Here are 16 crystals of space group R3m that contain sulfur together with their density, band gap and volume per atom. These values are calculated, not measured: the method is PBEsol, and the program is Quantum ESPRESSO. The mean atomic mass needs no calculation of the electronic structure. The formula is enough to give it.

| crystal | mean atomic mass (u) | density (g/cm³) | band gap (eV) | volume per atom (Å³) |
|---|---|---|---|---|
| CoPdSO | 53.4 | 7.06 | 0.000 | 12.55 |
| CuS | 47.8 | 4.73 | 0.000 | 16.77 |
| Cs2CdSeSO6 | 53.2 | 4.94 | 3.285 | 17.88 |
| Al4Cd2S7O | 40.9 | 3.80 | 0.889 | 17.91 |
| Zn3BeSeS3 | 47.5 | 4.23 | 1.830 | 18.67 |
| CdGe3S4 | 57.3 | 4.86 | 0.000 | 19.59 |
| In2CS | 68.4 | 5.53 | 0.000 | 20.53 |
| GaTlSeS | 96.3 | 7.22 | 0.000 | 22.15 |
| Cd2SnPb2S5 | 91.8 | 6.72 | 0.540 | 22.70 |
| Mg3Pb5SeS7 | 88.3 | 6.41 | 0.000 | 22.85 |
| ZnHgSeS | 94.3 | 6.58 | 0.000 | 23.77 |
| CdHg3S4 | 105.3 | 6.91 | 0.000 | 25.30 |
| CdHg4S5 | 107.5 | 7.05 | 0.000 | 25.33 |
| SnPbSeS | 109.2 | 7.00 | 0.712 | 25.91 |
| NbAg3TeS3 | 80.0 | 4.94 | 1.401 | 26.92 |
| Cd4TeSeS2 | 90.0 | 5.36 | 0.000 | 27.89 |

- As a rule, mean atomic mass and density move together in this table. A higher mean atomic mass tends to come with a higher density, though not in every case.
- A departure from this is found for ZnHgSeS and CoPdSO. Although the mean atomic mass of ZnHgSeS is higher (94.3 u versus 53.4 u), its density is lower (6.58 g/cm³ versus 7.06 g/cm³).
- Although its atoms are heavier, ZnHgSeS is the less dense of the two, because they take up more room: 23.77 Å³ per atom against 12.55 Å³ for CoPdSO.
- Look at CoPdSO next to Cs2CdSeSO6: a mean atomic mass of 53.4 u against 53.2 u is hardly a difference, but a density of 7.06 g/cm³ against 4.94 g/cm³ clearly is.
- The mean density is 6.85 g/cm³ for the 3 crystals that contain mercury and 5.60 g/cm³ for those that do not.

Keep in mind that PBEsol tends to give band gaps that are smaller than measured values. Whether every crystal here can actually be made is not something these calculations show. Some of them are known only on paper.